Calculated values of lattice parameter a and Poisson's ratio for crystals with the half-Heusler structure that contain silicon

Calculations with SevenNet-l3i5, carried out in SevenNet, gave the lattice parameter a and Poisson's ratio of 8 crystals with the half-Heusler structure that contain silicon shown in the table.

```
crystal,a (Å),Poisson's ratio
VCoSi,5.45,0.4129
VNiSi,5.47,0.4105
CoPtSi,5.52,0.4096
TaCoSi,5.66,0.4130
NbCoSi,5.66,0.4117
LiPtSi,5.73,0.4486
PdPtSi,5.73,0.4160
HfRuSi,6.03,0.4139
```

When the crystals were compared pairwise, the one with the larger lattice parameter a usually also had the higher Poisson's ratio. The trend was broken by CoPtSi and VCoSi: although the lattice parameter a was larger for CoPtSi (5.52 Å) than for VCoSi (5.45 Å), the Poisson's ratio of CoPtSi was lower, at 0.4096 against 0.4129. The mean Poisson's ratio was 0.4247 among the 3 crystals that contain platinum and 0.4124 among those that did not. Among these crystals, the Poisson's ratio reached its maximum of 0.4486 for LiPtSi and its minimum of 0.4096 for CoPtSi. In the series VCoSi 0.4129, NbCoSi 0.4117, TaCoSi 0.4130, where only one element changed down a group, the Poisson's ratio did not change monotonically.